For 13 crystals that contain bismuth, I calculated the longitudinal speed of sound, elastic constant C12 and transverse speed of sound with SevenNet-l3i5+D3(BJ) in SevenNet. The results are in the table below.

```
crystal         structure  longitudinal speed of sound (km/s)  C12 (GPa)  transverse speed of sound (km/s)
LaAl2BiO6          P4/mmm                                 6.9      164.6                              3.86
NaSn2BiO6          P4/mmm                                 5.9       82.6                              3.18
Na2NbBiO6              R3                                 5.8       84.0                              3.07
NaBiO3               R-3c                                 4.8       86.5                              2.39
LaScFeBiO6             R3                                 4.7       67.0                              2.93
Al4BiAs3             P3m1                                 4.5       45.5                              2.24
HfRhBi       half-Heusler                                 3.9      122.1                              1.67
Sr2Ca2BiSbO          I4mm                                 3.8       41.4                              2.01
CaMg2Bi2            P-3m1                                 3.2       33.4                              1.61
NaBiSe2              R-3m                                 3.2       26.9                              1.75
Li2BiCl5             I4/m                                 3.2        7.7                              1.72
Mg3Bi2              P-3m1                                 3.2       43.4                              1.29
ScBiO4                I-4                                 2.4        1.5                              1.40
```

There is a general tendency for the elastic constant C12 to be higher where the longitudinal speed of sound is higher. This does not hold for NaSn2BiO6 and HfRhBi. The longitudinal speed of sound of NaSn2BiO6 is higher, at 5.9 km/s against 3.9 km/s, but its elastic constant C12 is lower, at 82.6 GPa against 122.1 GPa. Of the crystals in the table, LaAl2BiO6 has the highest elastic constant C12, at 164.6 GPa, and ScBiO4 has the lowest elastic constant C12, at 1.5 GPa.